Table of shear modulus and elastic constant C12: crystals of space group P-6m2

The table below lists the shear modulus and elastic constant C12 of 13 crystals of space group P-6m2. I calculated all values with PET-OMat-S in UPET.

```
crystal	shear modulus (GPa)	C12 (GPa)
WMo2C3	240.10	193
Co3NiCu3Ag	58.36	122
Ca2Y2As2C	25.05	54
InNi4	37.42	122
NbWB4	198.30	121
Cu7Rh	26.09	138
NbMo2CN2	213.29	202
RhRu9	166.60	171
Rb3BrCl2	6.48	10
Sc2InBi3	3.62	38
RbGa6Au4	22.45	47
Na6GeTe	6.55	19
Ni3Ge2	49.79	151
```

In this table WMo2C3 has the highest shear modulus, 240.10 GPa, and Sc2InBi3 the lowest, 3.62 GPa. In most cases, the crystal with the higher elastic constant C12 also has the higher shear modulus. I note an exception in Cu7Rh and NbWB4: Cu7Rh has the higher elastic constant C12 (138 GPa, against 121 GPa for NbWB4), while its shear modulus of 26.09 GPa is lower than the 198.30 GPa of NbWB4. The elastic constant C12 is nearly the same for Co3NiCu3Ag and NbWB4 (122 GPa and 121 GPa), yet their shear moduli differ clearly: 58.36 GPa and 198.30 GPa.